The table below gives the calculated density and shear modulus of 18 crystals of space group P2/m, obtained with MACE-MPA-0 in MACE.

```
crystal      density (g/cm³)  shear modulus (GPa)
TaNb2Re               13.345                   79
TiTaMo2               10.655                   68
HfTiNb2N4              8.981                  118
TiNbMo2                8.398                   63
ZrNb5                  8.103                   25
HfGeSn2O8              7.170                   96
Al3In3Ni4              6.851                   57
ScAlIn2N4              6.439                  106
ZrTiV2N4               6.339                  110
SiSn3O8                6.228                   99
Al2CoNi                5.794                   59
YSc2InN4               5.751                  121
SiGe3O8                5.568                  145
AlGaCu2O4              5.483                   63
LaScO3                 5.369                   43
Sc5InN6                5.013                  139
ScAlCu2O4              4.667                   58
LiAl10CuO16            3.786                  103
```

In this table there is no clear relation between density and shear modulus. TaNb2Re has the highest density in the table (13.345 g/cm³), and LiAl10CuO16 the lowest density (3.786 g/cm³).